Below: minimum direct gaps for 11 crystals of three elements, as calculated with AM05 in VASP 6.6.1. The crystal structures had been relaxed with HSE06 before these calculations. The mean atomic mass in the table was not calculated in these runs. It follows from the formula.

```
crystal             minimum direct gap (eV)  mean atomic mass (u)
InAsF6 (R-3)                          4.131                  38.0
CaSnO3 (I4/mcm)                       2.413                  41.4
InSbF6 (R-3)                          3.683                  43.8
ZnSnO3 (I4/mcm)                       0.710                  46.4
YTaO4 (P2/c)                          4.463                  55.6
CuBSe2 (I-42d)                        1.398                  58.1
BaCu2O2 (I4_1/amd)                    1.394                  59.3
BiFeO3 (R3c)                          0.863                  62.6
SnPbO3 (I4/mcm)                       2.096                  74.8
CsSrBr3 (Pnma)                        4.369                  92.0
CsPbBr3 (Pnma)                        2.979                 116.0
```

Across these crystals, the mean atomic mass showed no clear dependence on the minimum direct gap. Of the crystals in the table, YTaO4 had the largest minimum direct gap (4.463 eV) and ZnSnO3 the smallest minimum direct gap (0.710 eV). For the 6 crystals that contain oxygen, the mean minimum direct gap came to 1.990 eV. For the remaining crystals it came to 3.312 eV.